**Table of shear modulus and Debye temperature for crystals of space group Fm-3m**

SevenNet 0.13.0 calculations with SevenNet-l3i5 gave the shear modulus and Debye temperature of the 10 crystals of space group Fm-3m in the table. The mean atomic mass is not a calculated result but follows from the formula.

```
crystal    shear modulus (GPa)  elastic Debye temperature (K)  mean atomic mass (u)
NbMo3                    33.27                         247.87                    95
Y6AlGaC2                 43.69                         355.12                    65
Ba2TiPbO6                76.77                         445.62                    63
Ba2ZrPbO6                69.44                         415.89                    67
Ba2HfPbO6                72.81                         399.01                    76
NaNb2BiO6                53.88                         409.88                    51
Fe3W                     70.81                         356.56                    88
FeW3                     63.22                         265.30                   152
Sr2GePbO6                66.97                         438.00                    55
Ca2TiMnO6                90.04                         692.09                    28
```

- On the whole, the mean atomic mass is lower for crystals whose Debye temperature is higher.
- The tendency fails for Ba2TiPbO6 compared with NaNb2BiO6. Its Debye temperature is higher (445.62 K against 409.88 K), but its mean atomic mass is higher (63 u against 51 u).
- A further exception is Ba2HfPbO6 compared with Y6AlGaC2. The Debye temperature of Ba2HfPbO6 (399.01 K) is higher than that of Y6AlGaC2 (355.12 K), but its mean atomic mass (76 u) is higher than that of Y6AlGaC2 (65 u).
- The series Ba2TiPbO6 445.62 K, Ba2ZrPbO6 415.89 K, Ba2HfPbO6 399.01 K shows the Debye temperature decreasing steadily as the changing element moves down its group.